The table below gives the Poisson's ratio, bulk modulus and maximum zone-centre phonon frequency without LO shift of 6 crystals of space group C2 that contain oxygen, calculated with PET-OMat-S in UPET.

| crystal | Poisson's ratio | bulk modulus (GPa) | max. phonon at Γ, no LO shift (cm⁻¹) |
|---|---|---|---|
| Na2HfWO6 | 0.311 | 66.7 | 748.98 |
| HfAg2WO6 | 0.378 | 59.0 | 758.35 |
| Zr2HfO6 | 0.354 | 29.7 | 928.75 |
| WSiGe2O8 | -0.026 | 10.5 | 1036.43 |
| HfSiGe2O8 | -0.095 | 9.6 | 1024.85 |
| HfV2O6 | 0.142 | 8.9 | 948.42 |

In terms of maximum zone-centre phonon frequency without LO shift, WSiGe2O8 (1036.43 cm⁻¹) and Na2HfWO6 (748.98 cm⁻¹) mark the two ends of the range. Taken as a whole, the table suggests that a lower maximum zone-centre phonon frequency without LO shift usually accompanies a higher Poisson's ratio. HfAg2WO6 and Na2HfWO6 illustrate an exception: the Poisson's ratio of HfAg2WO6 (0.378) is higher than that of Na2HfWO6 (0.311), but the maximum zone-centre phonon frequency without LO shift of HfAg2WO6 (758.35 cm⁻¹) is higher than that of Na2HfWO6 (748.98 cm⁻¹). The 3 crystals that contain tungsten have a mean maximum zone-centre phonon frequency without LO shift of 847.92 cm⁻¹, against 967.34 cm⁻¹ for the rest.